**Calculated Poisson's ratio, volume per atom, transverse speed of sound and bulk modulus of crystals that contain osmium**

We calculated the Poisson's ratio, volume per atom, transverse speed of sound and bulk modulus of 7 crystals that contain osmium with PET-MAD-S 1.6, using UPET 0.3.1. The values are collected below.

| crystal | Poisson's ratio | volume per atom (Å³) | transverse speed of sound (km/s) | bulk modulus (GPa) |
|---|---|---|---|---|
| Al4RuOs (P2_1/c) | 0.2454 | 13.92 | 3.594 | 167.2 |
| OsTeSe (Pmn2_1) | 0.2124 | 21.02 | 2.936 | 126.6 |
| OsSe2 (Pnnm) | 0.2358 | 18.58 | 3.204 | 166.0 |
| LuYMgOs (F-43m) | 0.3448 | 21.32 | 1.765 | 83.8 |
| LuYAgOs (F-43m) | 0.3397 | 20.69 | 1.749 | 96.1 |
| Ta4RuOs3 (C2) | 0.3040 | 15.98 | 2.252 | 203.9 |
| Hg3Os4Si3 (C2/m) | 0.3607 | 17.22 | 1.726 | 135.4 |

Crystals with a higher Poisson's ratio mostly have a lower transverse speed of sound. Al4RuOs and OsTeSe break the pattern. Al4RuOs has the higher Poisson's ratio, 0.2454 to 0.2124, but its transverse speed of sound is higher, 3.594 km/s to 2.936 km/s. At the two ends of the Poisson's ratio range are Hg3Os4Si3, with 0.3607, and OsTeSe, with 0.2124.